Calculations with RPBE in VASP were carried out for 10 films with (100) faces, and the resulting ionisation energy and minimum direct gap are collected in the table. Structural relaxation was done separately with PBE, and the relaxed structures were used as input.

```
crystal,crystal structure,film,ionisation energy (eV),minimum direct gap (eV)
SiGeO4(100),Cmmm,15.3 Å,7.8,2.6
Al2O3(100),C2/m,11.6 Å,6.8,4.4
HfO2(100),P4_2/nmc,7.2 Å,5.7,3.8
AlIn2AsP2(100),Imm2,8.3 Å,5.3,1.5
GaIn4As5(100),Imm2,8.6 Å,4.8,0.9
AlIn2SbAs2(100),Imm2,8.7 Å,4.8,1.0
Si3GeSn2(100),Imm2,"6.2 Å, H-capped",4.5,1.0
Pb6SeS5(100),C2/m,19.2 Å,4.2,0.4
CuBiSeO(100),P4/nmm,4.0 Å,3.8,0.5
BaZnPF(100),P4/nmm,8.3 Å,3.7,1.3
```

Where a crystal has a larger minimum direct gap than another, its ionisation energy is in most cases higher as well. A counterexample is given by BaZnPF(100) and GaIn4As5(100). Although BaZnPF(100) has the larger minimum direct gap (1.3 eV against 0.9 eV), a lower ionisation energy is obtained for it (3.7 eV against 4.8 eV).